A look at the band gap and ionisation energy of single layers

What follows is a table of band gap and ionisation energy for 11 single layers, all of it calculated with LDA in VASP. The structures themselves come from an earlier relaxation with PBE.

```
crystal,band gap (eV),ionisation energy (eV)
MgSn2O3,2.03,5.0
ZnSn2O3,1.91,5.2
Mo2TeS3,1.46,5.7
HfSe2,0.51,5.8
Hf6TeSeS10,0.56,5.9
Hf3SeS5,0.93,6.3
NbInS4,0.17,6.3
MgSnI6,0.95,6.6
MgSnI4Br2,1.17,6.8
Sr3CaCd4Br16,3.00,7.6
SrCaCd2Br8,3.03,7.6
```

The band gaps range from 0.17 eV for NbInS4 up to 3.03 eV for SrCaCd2Br8. There is no obvious pattern connecting the band gap with the ionisation energy in this set. On average, the band gap is 2.40 eV for the 3 crystals that contain bromine and 1.06 eV for the rest.